Crystals of space group P-6m2: calculated net spin moments per atom

The following table gives the net spin moments per atom of 7 crystals of space group P-6m2, as calculated with PBE in GPAW with local orbitals. The calculations used structures that had previously been relaxed with PBEsol. Values of the mean atomic mass were taken from the chemical formula and did not come from the calculations.

| crystal | net moment per atom (μB) | mean atomic mass (u) |
|---|---|---|
| Fe2AsCl | 0.94 | 56 |
| CoCu6Pt | 0.18 | 79 |
| Fe2AsI | 1.00 | 78 |
| Fe2AsBr | 0.94 | 67 |
| InFe2Sb | 0.98 | 87 |
| Mn3Fe3Sn2 | 1.38 | 71 |
| Mn2InSb | 1.13 | 87 |

The largest net spin moment per atom in the table was found for Mn3Fe3Sn2 (1.38 μB), the smallest for CoCu6Pt (0.18 μB). For these crystals, the net spin moment per atom was not a useful guide to the mean atomic mass, as the two showed no clear relation.